We calculated the minimum direct gap and effective hole mass of 9 crystals that contain oxygen. The method was revPBE+D3(BJ), and the program was CP2K 2026.2. Structural relaxation was done separately, using PBE. The mean atomic mass in the table comes from the formula alone. No calculation was needed for it.

| crystal | mean atomic mass (u) | minimum direct gap (eV) | hole mass (mₑ) |
|---|---|---|---|
| GaInSn2O6 (R3) | 51.8 | 1.52 | 1.97 |
| LiGaSn2O6 (R3) | 41.0 | 2.03 | 2.07 |
| SrZnTeO (Cmcm) | 74.1 | 1.43 | 0.32 |
| SrCdTeO (Cmcm) | 85.9 | 0.36 | 0.19 |
| SiO2 (C2) | 20.0 | 6.89 | 4.56 |
| SrSnO3 (Pnma) | 50.9 | 1.81 | 2.17 |
| SrMgTeO (Cmcm) | 63.9 | 1.76 | 0.53 |
| CaZn3O4 (Pm) | 37.5 | 1.41 | 0.77 |
| CaGe2O5 (P-1) | 33.2 | 2.40 | 2.74 |

The effective hole mass of SiO2 is the largest in this set, at 4.56 mₑ. At the other end, SrCdTeO has an effective hole mass of 0.19 mₑ. Crystals with a larger minimum direct gap tend to have a larger effective hole mass. The trend is not strict. The trend does not hold for LiGaSn2O6 and SrSnO3. LiGaSn2O6 has a larger minimum direct gap than SrSnO3 (2.03 eV and 1.81 eV). Its effective hole mass of 2.07 mₑ is still smaller than the 2.17 mₑ of SrSnO3. The mean effective hole mass is 0.35 mₑ for the 3 crystals that contain tellurium. It is 2.38 mₑ for all other crystals listed.